### Outward shift of the neighbours, defect formation energy and maximum shift of a host atom for a set of tantalum vacancies in crystals that contain tantalum

Listed below are 16 tantalum vacancies in crystals that contain tantalum. For each, the outward shift of the neighbours, defect formation energy and maximum shift of a host atom were obtained by calculation with MACE-MPA-0 in MACE.

| crystal | crystal structure | defect | mean outward shift of neighbours (Å) | defect formation energy (eV) | max. shift of a host atom (Å) |
|---|---|---|---|---|---|
| KLiTa2O6 | Pmm2 | Ta vacancy, cell of 29 atoms | 0.392 | 13.521 | 1.7 |
| Ta2O5 | C2/m | Ta vacancy, cell of 27 atoms | 0.080 | 6.014 | 1.2 |
| ZrTa3C4 | P2_1/m | Ta vacancy (site 2 of 3), cell of 31 atoms | 0.079 | 4.941 | 0.1 |
| TiTa3C4 | P4/mmm | Ta vacancy (site 2 of 2), cell of 31 atoms | 0.038 | 4.660 | 0.1 |
| Ta6AlSiC4 | P-6m2 | Ta vacancy (site 3 of 3), cell of 47 atoms | 0.061 | 4.296 | 0.1 |
| Ta2NbC3 | Immm | Ta vacancy, cell of 29 atoms | 0.072 | 4.146 | 0.1 |
| TaW | Cmmm | Ta vacancy, cell of 31 atoms | -0.038 | 3.565 | 0.1 |
| Ta4C3 | R3m | Ta vacancy (site 2 of 4), cell of 27 atoms | 0.003 | 3.034 | 0.1 |
| Ta | bcc | Ta vacancy, cell of 31 atoms | -0.076 | 2.921 | 0.1 |
| TaC | I4/mmm | Ta vacancy, −1.6% biaxial strain in the (001) plane, cell of 31 atoms | 0.026 | 2.353 | 0.0 |
| Ta2AsP | P-6m2 | Ta vacancy, cell of 35 atoms | -0.063 | 2.227 | 0.1 |
| Ta5Si3 | P6_3/mcm | Ta vacancy (8-fold site), cell of 31 atoms | -0.127 | 1.548 | 0.1 |
| TaN | P-62m | Ta vacancy (3-fold site), cell of 35 atoms | -0.001 | 1.489 | 0.2 |
| TaWN2 | Pmm2 | Ta vacancy (site 1 of 2), cell of 23 atoms | 0.039 | 1.476 | 0.1 |
| TaGe2 | P6_222 | Ta vacancy, cell of 26 atoms | -0.030 | 1.344 | 0.1 |
| TiTaSi2 | Immm | Ta vacancy, +1% biaxial strain in the (010) plane, cell of 31 atoms | -0.109 | 1.167 | 0.2 |

The outward shift of the neighbours and the defect formation energy tend to rise together across the table. A counterexample is provided by the Ta vacancy in TaWN2 and the Ta vacancy in TaW. The outward shift of the neighbours is 0.039 Å for the Ta vacancy in TaWN2 and -0.038 Å for the Ta vacancy in TaW, so that of the Ta vacancy in TaWN2 is larger. The defect formation energy is 1.476 eV for the Ta vacancy in TaWN2 and 3.565 eV for the Ta vacancy in TaW, so that of the Ta vacancy in TaWN2 is lower. The tendency is also violated by the Ta vacancy in TaN relative to the Ta vacancy in Ta. With -0.001 Å, the outward shift of the neighbours of the Ta vacancy in TaN is larger than the -0.076 Å of the Ta vacancy in Ta, whereas the defect formation energy of the Ta vacancy in TaN is lower, at 1.489 eV against 2.921 eV. The outward shift of the neighbours ranges from -0.127 Å for the Ta vacancy in Ta5Si3 to 0.392 Å for the Ta vacancy in KLiTa2O6.

Only neutral defects are treated, and the pure elements serve as the source and sink of the exchanged atoms.